Computed density, volume per atom and formation energy for crystals of three elements

Take 11 crystals of three elements. Their density, volume per atom and formation energy, as listed below, were obtained from MACE-MPA-0 calculations in MACE.

| crystal | density (g/cm³) | volume per atom (Å³) | formation energy (eV/atom) |
|---|---|---|---|
| GaAlN2 (Pmc2_1) | 4.63 | 11.183 | -0.9983 |
| AlNi6Cu (P4/mmm) | 8.19 | 11.224 | -0.1878 |
| Mg2SnO4 (Pbam) | 4.75 | 11.541 | -2.3861 |
| Ni2PdPt (C2/m) | 12.89 | 13.494 | 0.0000 |
| GdScO3 (Pmm2) | 5.67 | 14.652 | -3.3714 |
| MgIn2N2 (R-3m) | 6.20 | 15.093 | -0.2049 |
| In6PN5 (Cm) | 6.24 | 17.515 | 0.0552 |
| Zr3HfSi4 (Pmma) | 6.49 | 18.058 | -0.5389 |
| TiSi3O8 (I-42d) | 1.92 | 18.752 | -3.0027 |
| ScCuS2 (I-42d) | 3.34 | 21.477 | -1.1361 |
| Na3PS4 (P-42_1c) | 2.15 | 22.057 | -0.8944 |

The density and the formation energy tend to move together. A higher density usually comes with a higher formation energy. There can be exceptions. GdScO3 and Na3PS4 break the pattern. The density of GdScO3 is higher: 5.67 g/cm³ against 2.15 g/cm³. But its formation energy is lower: -3.3714 eV/atom against -0.8944 eV/atom. Look at the 3 crystals that contain oxygen. On average their formation energy is -2.9201 eV/atom. For the rest it is -0.4882 eV/atom.